### Table of density and volume per atom for crystals that contain magnesium

Listed here are 11 crystals that contain magnesium with their density and volume per atom. The values were calculated with PBE, using VASP. Unlike the other columns, the mean atomic mass comes from the formula rather than from the calculations.

| crystal | density (g/cm³) | mean atomic mass (u) | volume per atom (Å³) |
|---|---|---|---|
| K2MgSiO4 (F-43m) | 2.38 | 24.3 | 17.0 |
| Mg2NbAlO6 (R3) | 4.20 | 26.4 | 10.5 |
| Mg9Zn2CdO12 (C2/m) | 4.50 | 27.2 | 10.1 |
| Mg14SiSb (Amm2) | 2.28 | 30.6 | 22.3 |
| MgCu2O4 (R3m) | 4.85 | 30.8 | 10.5 |
| MgVP2 (P6_3/mmc) | 3.53 | 34.3 | 16.1 |
| Y2Mg3As4 (P-43m) | 3.46 | 61.2 | 29.4 |
| MgRh2Sn (Heusler) | 9.08 | 87.2 | 16.0 |
| Mg2Pb3SeS4 (R3m) | 6.10 | 87.7 | 23.9 |
| Mg3ZnHg2Te6 (P3m1) | 5.24 | 108.8 | 34.4 |
| MgSnBi2 (R3m) | 6.07 | 140.2 | 38.4 |

As a rule, though not without exceptions, the crystals whose mean atomic mass is higher also have the larger volume per atom. Compared with K2MgSiO4, MgCu2O4 has the higher mean atomic mass (30.8 u against 24.3 u) and yet the smaller volume per atom (10.5 Å³ against 17.0 Å³). No crystal in the table exceeds the volume per atom of MgSnBi2, which is 38.4 Å³, and none falls below that of Mg9Zn2CdO12, which is 10.1 Å³.